Table: maximum zone-centre phonon frequency without LO shift, lattice parameter a and density of crystals of the CsCl type

Entries: 15 crystals of the CsCl type. Columns: maximum zone-centre phonon frequency without LO shift, lattice parameter a and density, as calculated with r2SCAN in VASP 6.6.1.

```
crystal  max. phonon at Γ, no LO shift (cm⁻¹)   a (Å)  density (g/cm³)
AgW                                     159.6  3.1976             14.8
BeNi                                    506.3  2.5894              6.5
NbV                                     242.4  3.1652              7.5
InAg                                     97.6  3.4582              8.9
YIr                                     149.0  3.4175             11.7
MgTa                                    304.1  3.3217              9.3
AlNi                                    310.2  2.8626              6.1
MgAg                                    207.4  3.2996              6.1
ThLa                                     78.5  4.0933              9.0
CdCu                                    166.2  3.1561              9.3
ScAl                                    294.7  3.3722              3.1
AlCo                                    349.9  2.8216              6.4
MgCd                                    187.3  3.4662              5.5
ZrRu                                    189.3  3.2606              9.2
CaY                                     177.3  4.1718              3.0
```

Of all entries, CaY has the largest lattice parameter a at 4.1718 Å, while BeNi has the smallest at 2.5894 Å. Crystals with a larger lattice parameter a mostly have a lower maximum zone-centre phonon frequency without LO shift. The comparison between ScAl and CdCu breaks the pattern. The lattice parameter a is 3.3722 Å for ScAl and 3.1561 Å for CdCu, but the maximum zone-centre phonon frequency without LO shift of ScAl, 294.7 cm⁻¹, is higher than the 166.2 cm⁻¹ found for CdCu. Likewise, MgTa has a larger lattice parameter a than AgW (3.3217 Å against 3.1976 Å) while its maximum zone-centre phonon frequency without LO shift (304.1 cm⁻¹) is higher than that of AgW (159.6 cm⁻¹). Mean lattice parameter a: 3.0188 Å for the 3 crystals that contain aluminium, 3.3831 Å for the rest.